The table lists the maximum shift of a host atom and defect formation energy of 16 point defects in crystals that contain arsenic, calculated with SevenNet-l3i5 in SevenNet.

<table>
<tr><th>crystal</th><th>crystal structure</th><th>defect</th><th>max. shift of a host atom (Å)</th><th>defect formation energy (eV)</th></tr>
<tr><td>In6SbAs4P</td><td>Cm</td><td>Sb interstitial, cell of 37 atoms</td><td>1.419</td><td>2.13</td></tr>
<tr><td>AlIn6As7</td><td>I-4m2</td><td>As interstitial, cell of 29 atoms</td><td>0.798</td><td>2.10</td></tr>
<tr><td>In5SbAs4</td><td>R3m</td><td>O interstitial, cell of 31 atoms</td><td>0.631</td><td>-0.64</td></tr>
<tr><td>Al3Ga2As2P3</td><td>Cm</td><td>Ga vacancy (next to 2 As and 2 P), cell of 29 atoms</td><td>0.315</td><td>2.74</td></tr>
<tr><td>ZnSnAsP</td><td>R3m</td><td>Zn-on-Sn antisite, cell of 28 atoms</td><td>0.196</td><td>0.01</td></tr>
<tr><td>Al5GaAsP5</td><td>Pmm2</td><td>Al-on-P antisite (next to 2 Al and 2 Ga), cell of 24 atoms</td><td>0.192</td><td>2.65</td></tr>
<tr><td>AlIn4AsP4</td><td>R3m</td><td>Al-on-In antisite (site 3 of 4), cell of 30 atoms</td><td>0.177</td><td>-0.84</td></tr>
<tr><td>In2SbAs</td><td>P3m1</td><td>In interstitial, cell of 37 atoms</td><td>0.161</td><td>1.19</td></tr>
<tr><td>AlGa3Sb3As</td><td>R3m</td><td>Sb-on-As antisite, cell of 32 atoms</td><td>0.158</td><td>0.53</td></tr>
<tr><td>AlInAsP</td><td>Cc</td><td>Al-on-As antisite, cell of 32 atoms</td><td>0.154</td><td>2.25</td></tr>
<tr><td>Al7As6P</td><td>R3m</td><td>Al-on-As antisite (site 5 of 6), cell of 42 atoms</td><td>0.142</td><td>2.94</td></tr>
<tr><td>MoAs</td><td>P6_3/mmc</td><td>Mo vacancy (site 2 of 2), cell of 31 atoms</td><td>0.128</td><td>-0.39</td></tr>
<tr><td>CaCo2As2</td><td>I4/mmm</td><td>As vacancy, cell of 24 atoms</td><td>0.071</td><td>2.47</td></tr>
<tr><td>Na3Sc3Ag6As4P2</td><td>P321</td><td>Ag-on-As antisite (next to 6 Ag and 3 Na), cell of 36 atoms</td><td>0.066</td><td>0.83</td></tr>
<tr><td>Al3Sb2As</td><td>P3m1</td><td>Al-on-Sb antisite (site 1 of 4), cell of 48 atoms</td><td>0.053</td><td>1.59</td></tr>
<tr><td>Ga5As4P</td><td>R3m</td><td>P-on-Ga antisite (site 5 of 5), cell of 30 atoms</td><td>0.049</td><td>1.68</td></tr>
</table>

The defect formation energy ranges from -0.84 eV for the Al-on-In antisite in AlIn4AsP4 to 2.94 eV for the Al-on-As antisite in Al7As6P. The data show no systematic dependence of defect formation energy on maximum shift of a host atom.

All defects are taken as neutral, and their energies are for atoms exchanged with the pure elements.